The following table covers 16 crystals of four elements. It shows their calculated density and volume per atom, obtained with SevenNet-l3i5+D3(BJ) in SevenNet. Keep in mind that the mean atomic mass is fixed by the formula. It is not an outcome of the calculations.

<table>
<tr><th>crystal</th><th>density (g/cm³)</th><th>mean atomic mass (u)</th><th>volume per atom (Å³)</th></tr>
<tr><td>Ba2LuSbO6 (Fm-3m)</td><td>7.543</td><td>66.7</td><td>14.7</td></tr>
<tr><td>Cs2HfI3Cl3 (R3m)</td><td>4.422</td><td>103.5</td><td>38.9</td></tr>
<tr><td>Cs2NaScF6 (Fm-3m)</td><td>4.246</td><td>44.8</td><td>17.5</td></tr>
<tr><td>BiSbTe2S (C2/m)</td><td>6.677</td><td>123.6</td><td>30.7</td></tr>
<tr><td>RbAlH8N4 (P4/n)</td><td>2.150</td><td>12.6</td><td>9.7</td></tr>
<tr><td>Ba2ZrSnO6 (Fm-3m)</td><td>6.535</td><td>58.1</td><td>14.8</td></tr>
<tr><td>LaBiTe2O (P4/nmm)</td><td>7.277</td><td>123.8</td><td>28.3</td></tr>
<tr><td>BaZrGe2O7 (Imma)</td><td>6.124</td><td>44.2</td><td>12.0</td></tr>
<tr><td>YSc3AlN5 (Imm2)</td><td>4.676</td><td>32.1</td><td>11.4</td></tr>
<tr><td>Zn3CdHgS5 (R3m)</td><td>5.095</td><td>66.9</td><td>21.8</td></tr>
<tr><td>Mg2TiGeO6 (R3)</td><td>4.359</td><td>26.5</td><td>10.1</td></tr>
<tr><td>CuH2SO5 (P-1)</td><td>3.334</td><td>19.7</td><td>9.8</td></tr>
<tr><td>CeCuSnH (P-3m1)</td><td>7.741</td><td>80.8</td><td>17.3</td></tr>
<tr><td>Lu2YAlO6 (R32)</td><td>7.072</td><td>56.2</td><td>13.2</td></tr>
<tr><td>GaInSeS (Pm)</td><td>4.779</td><td>73.9</td><td>25.7</td></tr>
<tr><td>MgCd2Sn3O6 (P4mm)</td><td>6.192</td><td>58.4</td><td>15.7</td></tr>
</table>

The highest density in this set belongs to CeCuSnH, and the lowest density belongs to RbAlH8N4. Their values are 7.741 g/cm³ and 2.150 g/cm³. On the whole, a higher mean atomic mass goes with a higher density in this table. A few crystals may not follow this. Not every pair fits. Compare Cs2HfI3Cl3 (mean atomic mass 103.5 u, density 4.422 g/cm³) with Lu2YAlO6 (mean atomic mass 56.2 u, density 7.072 g/cm³). The mean atomic mass is higher for Cs2HfI3Cl3, and yet the density is lower. The atoms of Cs2HfI3Cl3 are heavier than those of Lu2YAlO6, yet Cs2HfI3Cl3 is the less dense of the two. The reason is that they take up more room, 38.9 Å³ per atom against 13.2 Å³. Density is the mean atomic mass divided by the volume per atom, so the extra room more than makes up for the heavier atoms. Likewise, compare GaInSeS with Ba2ZrSnO6. The mean atomic mass is higher for GaInSeS, at 73.9 u rather than 58.1 u. The density does not follow this order. It is lower for GaInSeS, 4.779 g/cm³ against 6.535 g/cm³. Compare GaInSeS with Ba2ZrSnO6. The atoms of GaInSeS are heavier, but they also occupy more space: 25.7 Å³ against 14.8 Å³. Since density is the mean atomic mass over the volume per atom, GaInSeS ends up less dense. Averaged over the 3 crystals that contain tin, the density is 6.823 g/cm³. Averaged over all other crystals, it is 5.212 g/cm³. The mean atomic mass alone does not fix the density. Ba2LuSbO6 and Zn3CdHgS5 have a similar mean atomic mass, 66.7 u and 66.9 u, and still a clearly different density, 7.543 g/cm³ and 5.095 g/cm³.